This page collects band gap, mean nearest-neighbour distance, density and effective hole mass for 16 crystals of space group Cmcm. All values come from PBE calculations in the unnamed code.

<table>
<tr><th>crystal</th><th>band gap (eV)</th><th>mean nearest-neighbour distance (Å)</th><th>density (g/cm³)</th><th>hole mass (mₑ)</th></tr>
<tr><td>TlPbI3</td><td>2.2</td><td>3.3093</td><td>6.0</td><td>0.810</td></tr>
<tr><td>InPbI3</td><td>1.9</td><td>3.3011</td><td>5.4</td><td>1.560</td></tr>
<tr><td>La2PbO4</td><td>2.7</td><td>2.4009</td><td>7.1</td><td>1.194</td></tr>
<tr><td>Si</td><td>0.5</td><td>2.3535</td><td>2.1</td><td>0.298</td></tr>
<tr><td>ScBiSeO2</td><td>1.0</td><td>2.3467</td><td>7.0</td><td>0.485</td></tr>
<tr><td>WPb3BrClO5</td><td>2.5</td><td>2.2677</td><td>7.6</td><td>0.887</td></tr>
<tr><td>YIn2N3</td><td>0.5</td><td>2.2092</td><td>6.3</td><td>0.671</td></tr>
<tr><td>Sc3AlGaN5</td><td>0.4</td><td>2.1364</td><td>4.7</td><td>0.325</td></tr>
<tr><td>BaCaZnN2</td><td>0.8</td><td>2.1096</td><td>4.5</td><td>0.872</td></tr>
<tr><td>Te6Br2O11</td><td>2.5</td><td>2.0585</td><td>5.3</td><td>1.219</td></tr>
<tr><td>YGa2N3</td><td>0.7</td><td>2.0313</td><td>6.3</td><td>0.276</td></tr>
<tr><td>Na2WO4</td><td>4.5</td><td>1.9480</td><td>4.4</td><td>4.140</td></tr>
<tr><td>Ag2SiO3</td><td>1.0</td><td>1.8190</td><td>5.2</td><td>1.162</td></tr>
<tr><td>CdSeO4</td><td>1.8</td><td>1.7668</td><td>4.7</td><td>1.675</td></tr>
<tr><td>Na2SO4</td><td>4.9</td><td>1.7462</td><td>2.6</td><td>3.780</td></tr>
<tr><td>AsPO4</td><td>1.4</td><td>1.6383</td><td>3.7</td><td>0.576</td></tr>
</table>

Na2WO4 shows the largest effective hole mass in the table, at 4.140 mₑ, while YGa2N3 has the smallest, at 0.276 mₑ. The table shows a tendency for band gap and effective hole mass to rise together. One departure is seen for WPb3BrClO5, whose band gap of 2.5 eV is larger than the 1.8 eV of CdSeO4, while its effective hole mass of 0.887 mₑ is smaller than the 1.675 mₑ of CdSeO4. The tendency also fails for TlPbI3 and Ag2SiO3. TlPbI3 reaches a larger band gap than Ag2SiO3, 2.2 eV against 1.0 eV, and still ends up with a smaller effective hole mass: 0.810 mₑ compared with 1.162 mₑ.

As a rule, PBE underestimates band gaps compared with measurement.